## Crystals of space group I4_1/a and their birefringence, band gap, elastic constant C11 and lattice parameter c

The table below lists the birefringence, band gap, elastic constant C11 and lattice parameter c of 6 crystals of space group I4_1/a, calculated with PBEsol in VASP.

| crystal | birefringence, extraordinary less ordinary index | band gap (eV) | C11 (GPa) | c (Å) |
|---|---|---|---|---|
| ZrSiO4 | -0.012 | 4.3 | 436.85 | 10.4634 |
| YAsO4 | -0.043 | 3.8 | 271.20 | 11.1390 |
| WPbO4 | -0.073 | 3.1 | 114.84 | 11.9082 |
| ZrHfO4 | -0.115 | 4.2 | 487.66 | 10.3072 |
| NaReO4 | 0.028 | 3.5 | 49.37 | 11.5477 |
| BaTeO4 | 0.009 | 2.5 | 100.56 | 12.4197 |

There is a tendency for the elastic constant C11 to be lower where the lattice parameter c is larger. One case against the tendency: WPbO4, with a larger lattice parameter c than NaReO4 (11.9082 Å against 11.5477 Å), has an elastic constant C11 of 114.84 GPa, which is higher than the 49.37 GPa of NaReO4. With PBEsol, calculated band gaps tend to fall below the measured values.